Films with (100) faces: ionisation energy and mean nearest-neighbour distance

Listed below are ionisation energy and mean nearest-neighbour distance of 9 films with (100) faces. All values were calculated with r2SCAN using VASP.

```
crystal        crystal structure    film  ionisation energy (eV)  mean nearest-neighbour distance (Å)
AlGa2Sb3(100)              I-4m2   4.4 Å                     5.2                               2.6094
In3As2P(100)                Imm2   6.4 Å                     5.2                               2.5756
GaInAs2(100)              Pmn2_1   4.1 Å                     5.6                               2.4466
RbO(100)                    Immm  12.5 Å                     2.1                               2.1384
HfO2(100)                 rutile  12.0 Å                     8.0                               2.0161
ZrO2(100)                 Pca2_1   5.3 Å                     7.6                               2.0118
HfNbNO3(100)                P2_1   5.0 Å                     7.2                               1.9469
HfTiO4(100)                I-4m2   7.8 Å                     7.1                               1.9022
GeO2(100)                   Pbcn   8.6 Å                     8.8                               1.8305
```

The largest mean nearest-neighbour distance is that of AlGa2Sb3(100), at 2.6094 Å, and the smallest is that of GeO2(100), at 1.8305 Å. Broadly, mean nearest-neighbour distance falls as ionisation energy rises. An exception is HfO2(100). Its ionisation energy, 8.0 eV, is higher than that of HfTiO4(100), 7.1 eV, but its mean nearest-neighbour distance, 2.0161 Å, is larger than the 1.9022 Å of HfTiO4(100).